Crystals of two elements, calculated minimum direct gaps

For 15 crystals of two elements, the minimum direct gaps were calculated with PBEsol. The calculations were run in PySCF, and the results are collected in the table. The crystal structures had been relaxed with r2SCAN before these calculations. No calculation is needed for the mean atomic mass, which is given by the formula.

| crystal | mean atomic mass (u) | minimum direct gap (eV) |
|---|---|---|
| PtS (P4_2/mmc) | 113.6 | 0.2 |
| Rb2Te (antifluorite) | 99.5 | 2.0 |
| CdSe (wurtzite) | 95.7 | 0.4 |
| PbCl2 (Pnma) | 92.7 | 3.8 |
| RbBr (rock salt) | 82.7 | 4.1 |
| HfO2 (fluorite) | 70.2 | 4.0 |
| WO3 (ReO3 type) | 58.0 | 1.7 |
| WO3 (P4/nmm) | 58.0 | 0.5 |
| ZnS (zinc blende) | 48.7 | 2.0 |
| Cu2O (Pn-3m) | 47.7 | 0.4 |
| Si9Pb (I-4) | 46.0 | 1.0 |
| TiO2 (fluorite) | 26.6 | 1.8 |
| Al4C3 (R-3m) | 20.6 | 2.0 |
| NaH (rock salt) | 12.0 | 4.6 |
| LiO (P6_3/mmc) | 11.5 | 2.0 |

The largest minimum direct gap in the table is found for NaH (4.6 eV), the smallest for PtS (0.2 eV). In this table, minimum direct gap and mean atomic mass do not appear to be related in any clear way.